Change in volume per atom and distance to the site's neighbours for a set of point defects in crystals that contain lithium

The change in volume per atom and distance to the site's neighbours listed here for 10 point defects in crystals that contain lithium are calculated values (PET-OMAD-S, UPET 0.3.1).

```
crystal     crystal structure                                           defect  change in volume (%)  mean distance to neighbours (Å)
LiScTaS4                 P2/m                                         12.5% Cl                 9.622                           2.9016
NaLiPd6                  C2/m  4.17% Pt, +2% biaxial strain in the (001) plane                 0.071                           2.7360
LiBi                   P4/mmm                                         6.25% Zn                 0.050                           3.1940
NaLiPt4                 F-43m                       Ag-doped, cell of 24 atoms                −0.533                           3.0701
Li3Ag3Sn2                Pmmm                                         16.7% Zn                −1.436                           2.8764
LiAuSn               P6_3/mmc                                         16.7% Cd                 2.303                           3.0425
LiCd                     R-3m                                         12.5% In                 1.948                           2.9948
Li2ZnCdF6                  R3                       Na-doped, cell of 40 atoms                 2.920                           2.1545
LiMg2Pt                  R-3m  12.5% Pd, +2% biaxial strain in the (111) plane                 0.126                           2.8219
Li2ZrRh4Bi               R-3m                                         6.25% Ag                 1.276                           2.9132
```

Here the change in volume per atom gives no clear indication of the distance to the site's neighbours. No crystal in the table exceeds LiBi with 6.25% Zn in distance to the site's neighbours (3.1940 Å), and none falls below Na-doped Li2ZnCdF6 (2.1545 Å).